Calculated minimum direct gaps of crystals that contain lithium

Calculations with PBEsol, carried out in Quantum ESPRESSO, provide the minimum direct gaps of the 14 crystals that contain lithium listed below. The mean atomic mass is not a calculated result. It follows directly from the chemical formula.

```
crystal     structure  mean atomic mass (u)  minimum direct gap (eV)
SrLiIn3P4       P-43m                  62.5                     0.40
LiGaO2            R3m                  27.2                     0.88
LiTlO2       I4_1/amd                  60.8                     1.36
Li4IN            R-3m                  28.1                     1.91
LiNb2AgO6          R3                  39.7                     2.14
LiHf2BiO6       I-42m                  66.9                     2.33
Li2WSnO6         P4/m                  41.2                     2.47
Na6LiAgS4        C2/m                  31.7                     2.55
LiNbZnO4       P4_122                  32.7                     3.03
LiAlAs2O7          C2                  26.9                     3.36
CaLiNbSnO6      F-43m                  35.5                     3.50
LiZnPO4          Pnma                  23.9                     4.19
Li8TiO6        P6_3cm                  13.3                     4.28
Na2LiAlF6       Fm-3m                  19.4                     6.73
```

The largest minimum direct gap in the table belongs to Na2LiAlF6 (6.73 eV). The smallest belongs to SrLiIn3P4 (0.40 eV). The mean atomic mass tends to decrease as the minimum direct gap increases. Crystals whose minimum direct gap is larger mostly show a lower mean atomic mass. The tendency is not followed by Li2WSnO6 and LiGaO2. Here Li2WSnO6 has the larger minimum direct gap, 2.47 eV compared with 0.88 eV, while its mean atomic mass of 41.2 u is higher than the value of 27.2 u for LiGaO2.